Entries: 11 crystals that contain platinum. Columns: formation energy and volume per atom, as calculated with SevenNet-0 in SevenNet.

| crystal | structure | formation energy (eV/atom) | volume per atom (Å³) |
|---|---|---|---|
| Co6NiPt | P4/mmm | −0.0105 | 11.53 |
| NiPtIrRu | Pmmm | 0.0644 | 13.81 |
| CoNiPtSi6 | P3m1 | −0.4422 | 14.05 |
| FePt | P4/mmm | −0.2259 | 14.05 |
| CoPt6Si | P4/mmm | −0.2213 | 14.94 |
| Mn5Pd3Pt2 | P2/m | −0.2568 | 15.23 |
| Pt2W | Cmcm | −0.3929 | 15.58 |
| PtSi | rock salt | −0.4042 | 15.89 |
| Ba2Pt3O8 | R-3m | −1.2516 | 16.04 |
| CdPtF6 | R-3m | −1.5571 | 17.10 |
| PdPtSe2 | P-3m1 | −0.2425 | 19.13 |

Where the formation energy is higher, the volume per atom is smaller in most cases. Not every pair follows this. For PdPtSe2 the formation energy is −0.2425 eV/atom, for CoNiPtSi6 it is −0.4422 eV/atom, yet the volume per atom of PdPtSe2, at 19.13 Å³, is larger than the 14.05 Å³ of CoNiPtSi6. Mean formation energy: −0.1294 eV/atom for the 3 crystals that contain nickel, −0.5690 eV/atom for the rest.